### Calculated Poisson's ratio and elastic constant C13 of crystals of two elements

For 16 crystals of two elements, the Poisson's ratio and elastic constant C13 were calculated with PET-OMat-S+D3(BJ) in UPET and are given below. The column for mean atomic mass is derived from the formula alone.

```
crystal           mean atomic mass (u)  Poisson's ratio  C13 (GPa)
AsF5 (I4/m)                         28             0.22        4.8
VCl2 (CdI2 type)                    41             0.23        9.4
VBr2 (CdI2 type)                    70             0.23       10.6
VI2 (CdI2 type)                    102             0.24       10.2
AlSe (P6_3mc)                       53             0.24        8.6
SiO2 (CdI2 type)                    20             0.26        2.8
Al2S3 (P-3m1)                       30             0.26       12.2
SiS2 (CdI2 type)                    31             0.26       19.9
InS (P6_3/mmc)                      73             0.26       12.5
AlP (R-3m)                          29             0.27       38.0
InP (wurtzite)                      73             0.29       32.9
InAs (wurtzite)                     95             0.30       27.7
CdAs2 (I4_122)                      87             0.31       36.3
BaCl2 (P-62m)                       69             0.32       24.8
Mg3Bi2 (P-3m1)                      98             0.35       28.3
HgTe (wurtzite)                    164             0.36       27.3
```

Crystals with a higher Poisson's ratio tend to have a higher elastic constant C13 as well. SiO2 and VBr2 do not follow this: SiO2 has the higher Poisson's ratio (0.26 against 0.23), but its elastic constant C13 is lower (2.8 GPa against 10.6 GPa). Likewise, HgTe has a higher Poisson's ratio than AlP (0.36 vs. 0.27) but the lower elastic constant C13 of the two (27.3 GPa vs. 38.0 GPa). AlP has the highest elastic constant C13 in the table (38.0 GPa), and SiO2 has the lowest elastic constant C13 (2.8 GPa). The mean elastic constant C13 is 10.1 GPa for the 3 crystals that contain vanadium and 21.2 GPa for all others. In the series VCl2 9.4 GPa, VBr2 10.6 GPa, VI2 10.2 GPa, one element moves down its group, but the elastic constant C13 does not change in one direction throughout.